## Crystals of two elements: calculated electronic permittivity and band gap

Listed below are the calculated electronic permittivity and band gap of 9 crystals of two elements. The calculations were done with PBE+D3(BJ) in VASP. It is common for PBE+D3(BJ) to give band gaps that are smaller than the measured ones.

| crystal | structure | electronic relative permittivity | band gap (eV) |
|---|---|---|---|
| BaCl2 | fluorite | 2.95 | 5.55 |
| TiF4 | I4/mmm | 2.92 | 2.94 |
| AsI3 | P-31m | 8.51 | 1.86 |
| BeCl2 | fluorite | 4.55 | 1.99 |
| WSe2 | R3m | 13.21 | 0.90 |
| PbI2 | CdI2 type | 6.27 | 2.18 |
| GeF4 | I4/mmm | 2.31 | 3.70 |
| GaCl3 | C2/m | 3.50 | 3.53 |
| GaN | wurtzite | 5.85 | 1.85 |

Looking down the table, one sees that the electronic permittivity mostly runs opposite to the band gap: crystals with a larger band gap usually have a lower electronic permittivity. A comparison of BaCl2 with TiF4 runs against this tendency: BaCl2 has a larger band gap (5.55 eV against 2.94 eV), and yet its electronic permittivity, 2.95, is higher than the 2.92 of TiF4. Averaged over the 3 crystals that contain chlorine, the band gap is 3.69 eV. For the others, the mean is 2.24 eV. The largest band gap in the table belongs to BaCl2, with 5.55 eV, and the smallest band gap to WSe2, with 0.90 eV.